### Elastic constant C13, elastic constant C33 and mean nearest-neighbour distance in a set of crystals that contain vanadium

For 12 crystals that contain vanadium, the elastic constant C13, elastic constant C33 and mean nearest-neighbour distance were calculated with PBEsol, using the unnamed code, and are listed in the table.

```
crystal   structure  C13 (GPa)  C33 (GPa)  mean nearest-neighbour distance (Å)
VCdO3          P4mm      61.57       59.8                                 1.90
VCd3         I4/mmm      67.57       85.7                                 2.96
Ba2VInO6     P4/mmm      82.62      233.8                                 2.12
Ba2VMnO6     P4/mmm     109.83      279.0                                 2.09
Nb2V3Mo        R-3m     168.61      312.3                                 2.67
V2AlC           R3m     106.08      338.8                                 2.18
Nb2VC3        P-3m1     208.08      533.6                                 2.16
Ti3VCN3        P4mm     134.53      637.5                                 2.06
Nb4VC2N3      P-6m2     137.69      795.6                                 2.18
VMo3N4        P-3m1     216.84      803.7                                 2.12
NbVN2           P-6     142.17      847.4                                 2.11
TaV2N3          R32     148.96      902.7                                 2.09
```

Across these entries, the elastic constant C13 and the mean nearest-neighbour distance vary without an evident pattern between them.